The following table gives the maximum atomic spin moments of 16 crystals that contain molybdenum, as calculated in VASP 6.6.1 with PBE. The crystal structures had been relaxed with PBEsol before these calculations were run. The mean atomic mass column follows from the chemical formula and does not depend on the calculations.

<table>
<tr><th>crystal</th><th>mean atomic mass (u)</th><th>max. spin moment of an atom (μB)</th></tr>
<tr><td>Ti4CrMoN6 (C2/m)</td><td>35</td><td>2.1</td></tr>
<tr><td>Ti3Co8Mo (P-4m2)</td><td>59</td><td>0.4</td></tr>
<tr><td>FeMoB (P-62m)</td><td>54</td><td>1.2</td></tr>
<tr><td>NbV2MoS6 (R3)</td><td>48</td><td>0.7</td></tr>
<tr><td>K2MoCl6 (Fm-3m)</td><td>43</td><td>1.7</td></tr>
<tr><td>TiCo8Mo3 (P-4m2)</td><td>67</td><td>0.6</td></tr>
<tr><td>Li7Mo (Fm-3m)</td><td>18</td><td>2.8</td></tr>
<tr><td>MoO2 (rutile)</td><td>43</td><td>1.8</td></tr>
<tr><td>FeCo2Mo3B3 (Amm2)</td><td>55</td><td>1.3</td></tr>
<tr><td>CoMoB (P-62m)</td><td>55</td><td>0.2</td></tr>
<tr><td>VMoSe4 (Pc)</td><td>77</td><td>1.3</td></tr>
<tr><td>CoNi2Mo (F-43m)</td><td>68</td><td>0.7</td></tr>
<tr><td>GaMo4Se8 (F-43m)</td><td>83</td><td>0.2</td></tr>
<tr><td>MnMo (P4/mmm)</td><td>75</td><td>1.0</td></tr>
<tr><td>Cr3Mo3Pb2 (R32)</td><td>107</td><td>1.1</td></tr>
<tr><td>FeMoB2 (Pmc2_1)</td><td>43</td><td>1.5</td></tr>
</table>

Splitting the table by whether the crystals contain cobalt gives 5 crystals with a mean maximum atomic spin moment of 0.6 μB, and a mean of 1.4 μB for the rest. The mean atomic mass and the maximum atomic spin moment mostly move in opposite directions. A crystal with a higher mean atomic mass usually has a smaller maximum atomic spin moment. Comparing Cr3Mo3Pb2 with CoMoB shows an exception. The mean atomic mass of Cr3Mo3Pb2 is higher (107 u against 55 u), while its maximum atomic spin moment is larger (1.1 μB against 0.2 μB).